The table lists the volume per atom, density and density of states near the Fermi level of 15 crystals of space group Fmm2, calculated with PBE in VASP 6.6.1. Unlike the calculated columns, the mean atomic mass comes from the formula.

| crystal | volume per atom (Å³) | density (g/cm³) | mean atomic mass (u) | DOS within 0.2 eV of the Fermi level (states/eV per atom) |
|---|---|---|---|---|
| Fe2CoNiB2 | 8.9 | 7.819 | 42 | 0.93 |
| FeCoNi2B2 | 8.8 | 7.939 | 42 | 0.91 |
| Fe2NiRuB2 | 9.6 | 8.423 | 49 | 0.80 |
| W3GePb5 | 22.1 | 13.889 | 184 | 0.68 |
| Nb2WMo2 | 16.7 | 11.166 | 112 | 0.57 |
| NbWMo | 16.6 | 12.453 | 124 | 0.50 |
| TaWMo | 16.6 | 15.328 | 154 | 0.49 |
| Cu3AsP2Cl2 | 20.7 | 4.003 | 50 | 0.44 |
| Ta2W2C3N | 10.9 | 14.810 | 97 | 0.38 |
| Cu2GeP2Cl2 | 21.1 | 3.731 | 48 | 0.36 |
| Li2In2Sn2Sb3As | 29.9 | 5.121 | 92 | 0.36 |
| VWMoSi6 | 13.4 | 6.875 | 55 | 0.33 |
| Cu2SnP2Cl2 | 22.7 | 3.951 | 54 | 0.33 |
| Li2Au2Sn2Sb3As | 26.7 | 6.745 | 109 | 0.20 |
| Al3SbAs2P2 | 24.3 | 3.546 | 52 | 0.19 |

Values of density of states near the Fermi level range from 0.19 states/eV per atom for Al3SbAs2P2 to 0.93 states/eV per atom for Fe2CoNiB2. Crystals with a larger volume per atom tend to have a lower density of states near the Fermi level. W3GePb5 runs against this trend: its volume per atom is larger than that of VWMoSi6 (22.1 Å³ against 13.4 Å³), yet its density of states near the Fermi level is higher (0.68 states/eV per atom against 0.33 states/eV per atom). A mean density of states near the Fermi level of 0.88 states/eV per atom holds for the 3 crystals that contain iron, compared with 0.40 states/eV per atom for the remaining ones.